# Crystals that contain osmium compared by density of states near the Fermi level, density and mean nearest-neighbour distance

Here we compare 10 crystals that contain osmium by their density of states near the Fermi level, density and mean nearest-neighbour distance. The values are not measured but calculated, with PBE in Quantum ESPRESSO. Note the difference in kind: the mean atomic mass comes from the formula, not from the calculations.

| crystal | structure | DOS within 0.2 eV of the Fermi level (states/eV per atom) | density (g/cm³) | mean atomic mass (u) | mean nearest-neighbour distance (Å) |
|---|---|---|---|---|---|
| CaOsSO2 | P4/mmm | 0.42 | 6.223 | 59 | 2.229 |
| Ba2CaOsO6 | Fm-3m | 0.47 | 6.640 | 60 | 2.182 |
| CaOsSeO2 | P4/mmm | 0.42 | 6.762 | 68 | 2.263 |
| LuYMgOs | F-43m | 0.62 | 9.272 | 120 | 3.030 |
| Cr3Os | Pm-3n | 1.37 | 11.499 | 87 | 2.389 |
| OsBC | P-6m2 | 0.65 | 12.517 | 71 | 1.944 |
| OsMo3 | Pm-3n | 1.05 | 12.805 | 120 | 2.567 |
| TiOs | CsCl type | 0.19 | 13.352 | 119 | 2.679 |
| OsSi | CsCl type | 0.14 | 14.007 | 109 | 2.562 |
| VOs2Si | Heusler | 0.51 | 14.297 | 115 | 2.588 |

There is a tendency for mean atomic mass and mean nearest-neighbour distance to go together: a higher mean atomic mass generally comes with a larger mean nearest-neighbour distance. Compare OsBC with CaOsSO2. The mean atomic mass of OsBC is 71 u, that of CaOsSO2 59 u, and yet the mean nearest-neighbour distance of OsBC (1.944 Å) is smaller than that of CaOsSO2 (2.229 Å). The mean nearest-neighbour distance ranges from 1.944 Å for OsBC to 3.030 Å for LuYMgOs.